## Table of density of states near the Fermi level and work function for films that contain germanium

7 films that contain germanium listed. Their density of states near the Fermi level and work function were calculated with optB88-vdW, run in CP2K 2026.2.

```
crystal,crystal structure,film,DOS within 0.2 eV of the Fermi level (states/eV per atom),work function (eV)
Si2GeC(11-20),P6_3mc,5.1 Å,0.72,4.789
Ni5Pd5Pt2Si5Ge3(100),–,"8 Å, Pt at the surface",0.54,4.949
TiGe2(010),Fddd,10.7 Å,0.51,4.718
Ta2Ni5Pd5Si5Ge3(100),–,"8 Å, Ta at the surface",0.51,4.498
NiPdSiGe(100),–,"8 Å, Ge at the surface",0.44,4.557
NbGe2(11-20),P6_222,3.3 Å,0.44,4.481
Zr2Ni5Pd5Si5Ge3(100),–,"8 Å, Zr at the surface",0.32,4.053
```

Work function and density of states near the Fermi level tend to rise together here. There are exceptions. Ni5Pd5Pt2Si5Ge3(100) and Si2GeC(11-20) go against this. Work function: 4.949 eV for Ni5Pd5Pt2Si5Ge3(100), 4.789 eV for Si2GeC(11-20). Density of states near the Fermi level: 0.54 states/eV per atom for Ni5Pd5Pt2Si5Ge3(100), 0.72 states/eV per atom for Si2GeC(11-20). So Ni5Pd5Pt2Si5Ge3(100) has the larger work function but the lower density of states near the Fermi level. Work function runs from 4.053 eV for Zr2Ni5Pd5Si5Ge3(100) up to 4.949 eV for Ni5Pd5Pt2Si5Ge3(100).